### Debye temperature, formation energy and Young's modulus of crystals that contain zirconium

Computed with SevenNet-0 (SevenNet): Debye temperature, formation energy and Young's modulus for 17 crystals that contain zirconium.

```
crystal,structure,elastic Debye temperature (K),formation energy (eV/atom),Young's modulus (GPa)
Zr6C5N,P-3m1,644.18,-1.02,348
Zr2Ti2VN5,R-3m,592.37,-1.51,250
Sr2ZrHfO6,C2/m,493.45,-3.35,210
Ba3Zr2HfO9,P4/mmm,492.19,-3.32,228
Ba4ZrTi2SnO12,Pmm2,468.18,-2.96,179
ZrHfNbN3,P3m1,439.17,-1.49,231
Zr2HfSiO8,C222,426.49,-3.13,135
ZrVSi4,P2/c,409.14,-0.48,117
ZrTi2NiSi4,Pm,408.77,-0.67,119
ZrHfSi4,P2/c,366.04,-0.57,133
ZrHfS3O,Amm2,339.59,-1.90,107
ZrZnO3,R-3,333.14,-2.50,81
Zr10Al3P3,P-62m,281.10,-0.75,80
Zr2Hf2C,P4/mmm,250.24,-0.39,104
ZrHfW2Mo2,Imm2,234.00,-0.27,117
ZrV3,Fm-3m,201.32,0.25,41
ZrHfMoN3,P3m1,178.01,-1.22,40
```

Crystals with a higher Young's modulus mostly have a higher Debye temperature too. ZrHfW2Mo2 breaks the pattern relative to ZrZnO3, with a higher Young's modulus (117 GPa vs 81 GPa) but a lower Debye temperature (234.00 K vs 333.14 K). At 644.18 K, the Debye temperature of Zr6C5N is the highest here. The Debye temperature of ZrHfMoN3, 178.01 K, is the lowest.